Bulk modulus, elastic constant C11 and mean nearest-neighbour distance of crystals with the rock-salt structure that contain carbon

Bulk modulus, elastic constant C11 and mean nearest-neighbour distance, calculated with LDA in GPAW 26.7.0, for 6 crystals with the rock-salt structure that contain carbon. Values are below.

| crystal | bulk modulus (GPa) | C11 (GPa) | mean nearest-neighbour distance (Å) |
|---|---|---|---|
| VC | 343 | 732 | 2.05 |
| TiC | 285 | 595 | 2.13 |
| GeC | 200 | 332 | 2.16 |
| TaC | 361 | 813 | 2.20 |
| HfC | 269 | 585 | 2.29 |
| ZrC | 249 | 529 | 2.32 |

The elastic constant C11 of TaC is the highest here, 813 GPa. That of GeC is the lowest, 332 GPa. Bulk modulus and elastic constant C11 give exactly the same ranking in this table. One element changes down a group: TiC 595 GPa, ZrC 529 GPa, HfC 585 GPa. Elastic constant C11 does not rise or fall steadily.